### A look at band gap and electron affinity in films with (110) faces

Here 7 films with (110) faces are set side by side by their band gap and electron affinity. Every value was computed with PBE using the unnamed plane-wave code.

```
crystal         crystal structure             film  band gap (eV)  electron affinity (eV)
CaO(110)                rock salt           13.7 Å           2.23                   1.426
Cs2TlMoF6(110)              Fm-3m            6.8 Å           1.16                   1.772
RbAu(110)               CsCl type           17.8 Å           0.74                   2.761
MgO(110)                rock salt           14.9 Å           2.12                   2.534
C(110)                    diamond  8.8 Å, H-capped           2.12                   1.012
Si2GeC(110)                Pmc2_1           12.0 Å           0.86                   4.075
BaS(110)                rock salt           13.7 Å           1.95                   1.912
```

The band gap and the electron affinity tend to pull in opposite directions: where the band gap is larger, the electron affinity is usually smaller. MgO(110) and Cs2TlMoF6(110) go against the tendency: MgO(110) has the larger band gap of the two (2.12 eV against 1.16 eV), while its electron affinity is larger (2.534 eV against 1.772 eV). RbAu(110) has the smallest band gap in the table (0.74 eV), and CaO(110) the largest (2.23 eV).